I've put the lattice parameter a and density of 8 crystals with the cubic Laves structure into the table below. The figures come from vdW-DF-C09 calculations run in SIESTA 5.4.2. The mean atomic mass follows from the formula alone and needs no calculation of this kind.

```
crystal  a (Å)  mean atomic mass (u)  density (g/cm³)
CaNi2     7.06                    52              5.9
CaPd2     7.59                    84              7.7
HfNi2     6.82                    99             12.4
CaAl2     7.95                    31              2.5
LaAg2     8.12                   118              8.8
HfCd2     7.86                   134             11.0
HfZn2     7.23                   103             10.9
ZrMo2     7.55                    94              8.8
```

HfNi2 has the highest density in the table, at 12.4 g/cm³, and CaAl2 the lowest, at 2.5 g/cm³. There is a general tendency for the density to be higher where the mean atomic mass is higher. LaAg2 goes against this: its mean atomic mass is higher than that of HfNi2 (118 u against 99 u), yet its density is lower (8.8 g/cm³ against 12.4 g/cm³). The heavier atoms in LaAg2 are outweighed by the room they take up. The volume per atom is 22.29 Å³, against 13.20 Å³ for HfNi2, which is why LaAg2 ends up the less dense. Split the table into the 3 crystals that contain calcium and the rest, and the mean density is 5.4 g/cm³ in the first group and 10.4 g/cm³ in the second.